**Crystals that contain molybdenum and their effective hole mass and band gap**

Here we collect the effective hole mass and band gap of 6 crystals that contain molybdenum. The values come from calculations with r2SCAN, run in Quantum ESPRESSO. The crystal structures had been relaxed with PBE+D3(BJ) before these calculations. The mean atomic mass is set by the formula of each crystal. The calculations do not affect it.

```
crystal  structure  hole mass (mₑ)  band gap (eV)  mean atomic mass (u)
W3MoS8       P-6m2             0.6          0.937                 75.33
MoS2           R3m             0.6          0.882                 53.36
WMoS4           Pm             0.6          0.939                 68.01
MoS2      P6_3/mmc             0.7          0.890                 53.36
WMoS4        P-6m2             0.6          0.930                 68.01
WMo3S8        Imm2             0.7          0.905                 60.68
```

There is a trend between the mean atomic mass and the band gap. Crystals with a higher mean atomic mass mostly show a larger band gap. W3MoS8 and WMoS4 (Pm) go against this trend. W3MoS8 has the higher mean atomic mass of the two, 75.33 u against 68.01 u. Yet its band gap is smaller: 0.937 eV against 0.939 eV. The band gap is largest for WMoS4 (Pm), at 0.939 eV. It is smallest for MoS2 (R3m), at 0.882 eV.